Crystals of space group P-6m2, calculated densities of states near the Fermi level

For 18 crystals of space group P-6m2, the densities of states near the Fermi level given below were calculated with WC, using FLEUR. Before these calculations, the structures had been relaxed with PBE. Values of the mean atomic mass were not calculated but follow from the composition stated in the formula.

```
crystal,mean atomic mass (u),DOS within 0.2 eV of the Fermi level (states/eV per atom)
Co3Pd,70.8,1.0
Cr6CoCu,54.3,1.5
Eu3BiP,139.2,1.3
Li2TaZnO4,40.5,0.1
Ni3Pd,70.6,2.1
Rh6WMo,112.2,0.8
Na6CS,22.8,0.2
Ni2PI,68.8,0.8
ZrHfN2,74.4,0.3
InAgPCl,72.3,0.5
Ni6WMo,79.0,0.9
MgAu4Ge,147.5,0.4
Ti4PdSi,54.3,0.9
PdIr4Si,150.6,0.9
Mn2PI,66.9,0.8
ZrWC2,74.8,0.2
Cu6PtRh,84.9,0.6
Rh6GePb,112.2,0.8
```

The highest and lowest values of the density of states near the Fermi level are those of Ni3Pd (2.1 states/eV per atom) and Li2TaZnO4 (0.1 states/eV per atom). For these crystals, the mean atomic mass and the density of states near the Fermi level appear unrelated. The mean density of states near the Fermi level is 1.3 states/eV per atom for the 3 crystals that contain nickel and 0.7 states/eV per atom for the rest. The mean atomic mass of Co3Pd (70.8 u) is close to that of Ni3Pd (70.6 u). Their density of states near the Fermi level, however, differs clearly, at 1.0 states/eV per atom and 2.1 states/eV per atom.